# Table of band gaps for crystals of space group P-4m2

Below are band gaps for 8 crystals of space group P-4m2. They come from calculations with HSE06, carried out in VASP. The crystal structures had been relaxed with PBEsol before these calculations. The mean atomic mass needs no calculation, since it follows from the formula of each crystal.

| crystal | band gap (eV) | mean atomic mass (u) |
|---|---|---|
| YScNi2Bi2 | 0.271 | 111.53 |
| MgHgSe2 | 1.331 | 95.71 |
| MgHgS2 | 2.163 | 72.25 |
| In2PN | 0.000 | 68.66 |
| SiPbC2 | 1.853 | 64.83 |
| MgHgO2 | 1.232 | 64.22 |
| LiGaSe2 | 2.355 | 58.65 |
| BSbN2 | 0.000 | 40.15 |

Sorting by band gap does not bring the mean atomic masses into any recognisable order. For MgHgO2 1.232 eV, MgHgS2 2.163 eV, MgHgSe2 1.331 eV, only one element changes, moving down a group, but the band gap does not follow a single direction.